Outward shift of the neighbours and maximum shift of a host atom for antimony vacancies: calculated values

The following table holds calculated values of the outward shift of the neighbours and maximum shift of a host atom for 7 antimony vacancies. The calculations were done with LDA in VASP 6.6.1.

| crystal | crystal structure | defect | mean outward shift of neighbours (Å) | max. shift of a host atom (Å) |
|---|---|---|---|---|
| GaAlSb2 | P3m1 | Sb vacancy (site 1 of 6), cell of 35 atoms | -0.56 | 0.950 |
| InSb | zinc blende | Sb vacancy, cell of 31 atoms | -0.45 | 0.450 |
| Al2Ga2SbP3 | R3m | Sb vacancy, cell of 31 atoms | -0.30 | 0.496 |
| AlIn5Sb6 | Pm | Sb vacancy (site 1 of 6), cell of 23 atoms | -0.30 | 0.904 |
| In2SbAs3 | P-6m2 | Sb vacancy, cell of 23 atoms | 0.02 | 0.158 |
| Li6SbAs | R-3m | Sb vacancy, cell of 31 atoms | 0.04 | 0.224 |
| HgPd2Sb | Heusler | Sb vacancy, cell of 31 atoms | 0.12 | 0.209 |

The largest outward shift of the neighbours in the table is found for the Sb vacancy in HgPd2Sb (0.12 Å), and the smallest for the Sb vacancy in GaAlSb2 (-0.56 Å). Where the maximum shift of a host atom is larger, the outward shift of the neighbours is mostly smaller.

Against this tendency, the Sb vacancy in AlIn5Sb6 has a larger maximum shift of a host atom than the Sb vacancy in InSb (0.904 Å against 0.450 Å) and still a larger outward shift of the neighbours (-0.30 Å against -0.45 Å). The mean outward shift of the neighbours is -0.39 Å among the 3 crystals that contain aluminium and -0.07 Å among the others.